### Values of band gaps in a set of crystals that contain indium

For 8 crystals that contain indium, the band gaps were calculated with PBEsol using Quantum ESPRESSO, and the results are collected below. The geometries come from a prior relaxation with PBE. The mean atomic mass is taken from the formulas. It is not an output of the calculations.

| crystal | mean atomic mass (u) | band gap (eV) |
|---|---|---|
| AlInO3 (R32) | 37.96 | 2.3 |
| Sc2InN3 (Immm) | 41.13 | 1.1 |
| InBP2 (R3m) | 46.89 | 0.0 |
| Ga2InP3 (Imm2) | 57.86 | 0.9 |
| GaInAsN (R3m) | 68.37 | 0.0 |
| NbInPb2O6 (P4/mmm) | 71.81 | 1.0 |
| La3InB (Pm-3m) | 108.47 | 0.0 |
| GaIn3Sb4 (P-43m) | 112.65 | 0.0 |

Crystals with a larger band gap tend to have a lower mean atomic mass. The trend does not hold for NbInPb2O6 and InBP2, among others: NbInPb2O6 has the larger band gap of the two (1.0 eV against 0.0 eV) but a higher mean atomic mass (71.81 u against 46.89 u).